Calculated mean nearest-neighbour distance, formation energy and band gap for crystals of space group I-42m that contain oxygen

I calculated the mean nearest-neighbour distance, formation energy and band gap of 10 crystals of space group I-42m that contain oxygen with PBE, using VASP 6.6.1, and collected the results in the following table.

```json
[
  {"crystal": "BaCaHf2O6", "mean nearest-neighbour distance (Å)": 2.202, "formation energy (eV/atom)": -3.35, "band gap (eV)": 4.08},
  {"crystal": "La2WO6", "mean nearest-neighbour distance (Å)": 2.082, "formation energy (eV/atom)": -2.97, "band gap (eV)": 4.05},
  {"crystal": "CaHf2PbO6", "mean nearest-neighbour distance (Å)": 2.182, "formation energy (eV/atom)": -2.97, "band gap (eV)": 3.40},
  {"crystal": "RbZr2InO6", "mean nearest-neighbour distance (Å)": 2.200, "formation energy (eV/atom)": -2.54, "band gap (eV)": 1.67},
  {"crystal": "CaLi2PbO4", "mean nearest-neighbour distance (Å)": 2.066, "formation energy (eV/atom)": -1.83, "band gap (eV)": 1.51},
  {"crystal": "SrSn2PbO6", "mean nearest-neighbour distance (Å)": 2.195, "formation energy (eV/atom)": -1.80, "band gap (eV)": 1.36},
  {"crystal": "CaSn2PbO6", "mean nearest-neighbour distance (Å)": 2.178, "formation energy (eV/atom)": -1.78, "band gap (eV)": 1.43},
  {"crystal": "BaSn2PbO6", "mean nearest-neighbour distance (Å)": 2.223, "formation energy (eV/atom)": -1.77, "band gap (eV)": 1.20},
  {"crystal": "Ba3Sr3Pb2SO", "mean nearest-neighbour distance (Å)": 2.950, "formation energy (eV/atom)": -1.20, "band gap (eV)": 0.00},
  {"crystal": "Ag2AuAsO4", "mean nearest-neighbour distance (Å)": 2.001, "formation energy (eV/atom)": -0.44, "band gap (eV)": 0.00}
]
```

When the crystals were compared, those with a larger band gap mostly had a lower formation energy. The trend was broken by CaSn2PbO6 and SrSn2PbO6: although the band gap of CaSn2PbO6 (1.43 eV) was larger than that of SrSn2PbO6 (1.36 eV), its formation energy (-1.78 eV/atom) was higher than that of SrSn2PbO6 (-1.80 eV/atom).

Ag2AuAsO4 came out with the highest formation energy, -0.44 eV/atom, and BaCaHf2O6 with the lowest formation energy, -3.35 eV/atom. In the series CaSn2PbO6 -1.78 eV/atom, SrSn2PbO6 -1.80 eV/atom, BaSn2PbO6 -1.77 eV/atom, only one element changed, moving down a group of the periodic table, but the formation energy did not change in one direction throughout.